Calculations with r2SCAN in GPAW were carried out for 12 crystals of space group Immm. The table gives the resulting density, mean nearest-neighbour distance and formation energy. The column for mean atomic mass is computed from the formula of each crystal and is independent of the method used.

```
crystal     mean atomic mass (u)  density (g/cm³)  mean nearest-neighbour distance (Å)  formation energy (eV/atom)
ReW3                       184.4           19.558                               2.7174                      0.0318
K2Au3                      133.8            8.171                               2.9963                     -0.3774
SnPb4S5                    110.8            7.031                               2.9517                     -0.6271
Ag2Mo                      103.9           10.361                               2.6755                      0.6460
Ge2PbSe3                    98.2            6.632                               2.8181                     -0.2823
WB4                         45.4            8.856                               1.8701                     -0.1236
Zr2HfSiO8                   43.1            6.255                               1.9174                     -3.3748
HfSiGe2O8                   40.0            6.742                               1.8504                     -2.4385
TiVSi2                      38.7            4.692                               2.5307                     -0.4201
Co4NiSi10                   38.4            5.026                               2.2978                     -0.4079
Co3Ni2Si10                  38.3            5.003                               2.2896                     -0.4133
TiSi2GeO8                   25.4            4.746                               1.8164                     -2.6102
```

No crystal in the table exceeds the formation energy of Ag2Mo, which is 0.6460 eV/atom, and none falls below that of Zr2HfSiO8, which is -3.3748 eV/atom. A higher formation energy mostly goes together with a higher density in this table. The tendency does not hold for TiVSi2 and Zr2HfSiO8: with -0.4201 eV/atom the formation energy of TiVSi2 is higher than the -3.3748 eV/atom of Zr2HfSiO8, while the density of TiVSi2, 4.692 g/cm³, is lower than that of Zr2HfSiO8, 6.255 g/cm³. Among the crystals in the table, 3 contain oxygen. Their mean formation energy is -2.8078 eV/atom, while that of the rest is -0.2193 eV/atom.